Mean nearest-neighbour distance and band gap across a set of films that contain gallium

The table below lists the mean nearest-neighbour distance and band gap of 16 films that contain gallium, all calculated with r2SCAN in the unnamed code.

```
crystal              crystal structure                     film  mean nearest-neighbour distance (Å)  band gap (eV)
ScMnGa2Ni4(100)                      –   8 Å, Sc at the surface                               2.4691          0.000
AlGaIn2P4(11-20)                  P3m1                   10.1 Å                               2.4068          1.851
Ti4GaTl(10-10)                       –   8 Å, Tl at the surface                               2.5786          0.000
Ga2SbAs(11-20)                    P3m1                    6.3 Å                               2.4859          0.712
GaInSbAs(11-20)                    R3m                    4.3 Å                               2.5215          1.629
CaGaPt(010)                       Pnma                    6.6 Å                               2.6515          0.000
LuGaO3(11-20)                      R3c                    8.1 Å                               1.9353          3.097
Ga2BSbAs2(11-20)                  P3m1                    3.9 Å                               2.2322          1.559
Al2GaP3(11-20)                    P3m1                    3.9 Å                               2.2800          2.506
Ga2AsP(11-20)                      R3m                    5.9 Å                               2.3636          0.587
GaN(110)                   zinc blende                   11.3 Å                               1.9106          1.933
GaIn2AsP2(010)                      Cc                    6.2 Å                               2.4186          0.789
Li5Ga5Te8Se2(11-20)                  –  11 Å, Se at the surface                               2.5081          1.098
Th2Ga(101)                      I4/mcm                    9.1 Å                               3.0501          0.000
Al2GaInSbAs3(010)                   Cm                   10.4 Å                               2.4898          1.093
MnGaNi2(100)                         –   8 Å, Mn at the surface                               2.4652          0.000
```

No crystal in the table exceeds Th2Ga(101) in mean nearest-neighbour distance (3.0501 Å), and none falls below GaN(110) (1.9106 Å). Crystals with a larger mean nearest-neighbour distance mostly have a smaller band gap, although this is a tendency rather than a strict rule. A counterexample is found in GaInSbAs(11-20) and Ga2AsP(11-20): 2.5215 Å against 2.3636 Å in mean nearest-neighbour distance, so GaInSbAs(11-20) has the larger mean nearest-neighbour distance, but 1.629 eV against 0.587 eV in band gap, so its band gap is larger. Compare AlGaIn2P4(11-20) and Ga2AsP(11-20). The mean nearest-neighbour distance hardly differs (2.4068 Å against 2.3636 Å), while the band gap differs clearly (1.851 eV against 0.587 eV).